## Minimum direct gap and electron affinity in a set of films that contain oxygen

The minimum direct gap and electron affinity shown for the following 11 films that contain oxygen were obtained by calculation, with PBE as the method and VASP as the code. Structural relaxation was done beforehand, with LDA.

| crystal | crystal structure | film | minimum direct gap (eV) | electron affinity (eV) |
|---|---|---|---|---|
| SnSiO4(010) | Cmmm | 15.9 Å | 1.81 | 5.327 |
| NbBO4(110) | I4_1/amd | 4.4 Å | 2.63 | 5.210 |
| GeO2(0001) | P3_121 | 9.4 Å | 2.99 | 5.086 |
| LiAsO3(11-20) | R-3 | 9.6 Å | 2.95 | 4.483 |
| Ag2O(111) | Pn-3m | 10.7 Å | 0.45 | 4.397 |
| SiO2(001) | P4_12_12 | 5.2 Å | 3.48 | 4.213 |
| MgGeO3(11-20) | R-3 | 7.4 Å | 2.83 | 4.195 |
| In2O3(0001) | R-3c | 4.8 Å | 1.28 | 4.157 |
| ZnO(100) | P4_2/mnm | 5.6 Å | 1.42 | 3.775 |
| Al2CO(11-20) | P-6m2 | 5.1 Å | 2.54 | 2.957 |
| ZrO2(010) | P2_1/c | 10.4 Å | 1.92 | 1.559 |

There is no clear connection between the minimum direct gap and the electron affinity of these crystals. The minimum direct gap is largest for SiO2(001) and smallest for Ag2O(111), with values of 3.48 eV and 0.45 eV.